### Computed volume per atom, formation energy and density of selected crystals of space group Cm that contain sulfur

For 15 crystals of space group Cm that contain sulfur, the volume per atom, formation energy and density were calculated with PET-OMat-S, using UPET, and are summarised in the table. The column of mean atomic mass is derived from the chemical formula alone.

```
crystal      volume per atom (Å³)  mean atomic mass (u)  formation energy (eV/atom)  density (g/cm³)
Sc2Ge2Te4S                  27.78                  86.4                     -0.7222             5.16
CdCu2SnSe3S                 24.38                  78.4                     -0.3814             5.34
HfSeS                       24.71                  96.5                     -1.4539             6.49
Na2BiSbTeS3                 26.20                  75.1                     -0.6215             4.76
ZnCd9Hg2S12                 25.75                  77.6                     -0.5709             5.01
Zn5Se2S3                    21.51                  58.1                     -0.7690             4.49
Mg2Cd6Se5S3                 27.70                  75.9                     -0.7949             4.55
Zn3HgS4                     21.78                  65.6                     -0.6208             5.00
GaAuHg2Se3S                 27.08                 117.1                     -0.2599             7.18
Cd6Te2SeS3                  29.92                  92.1                     -0.5588             5.11
Sc2Ge2Te3S2                 26.51                  75.8                     -0.7872             4.75
Ge2As2Te3S2                 27.63                  82.4                     -0.0378             4.95
ZnCd5S6                     25.06                  68.3                     -0.6685             4.53
Cd5PbS6                     27.66                  80.1                     -0.5839             4.81
HgPb3Se2S2                  33.94                 130.5                     -0.3716             6.39
```

Values of the density range from 4.49 g/cm³ for Zn5Se2S3 to 7.18 g/cm³ for GaAuHg2Se3S. Crystals with a higher density tend to have a higher mean atomic mass as well, though not without exceptions. An exception is seen for Zn3HgS4 and Mg2Cd6Se5S3: Zn3HgS4 has the higher density of the two (5.00 g/cm³ against 4.55 g/cm³), yet its mean atomic mass is lower (65.6 u against 75.9 u). The lower density of Mg2Cd6Se5S3 compared with Zn3HgS4 is explained by its larger volume per atom, 27.70 Å³ against 21.78 Å³. The higher mean atomic mass of Mg2Cd6Se5S3 is outweighed by this, as density is mean atomic mass over volume per atom.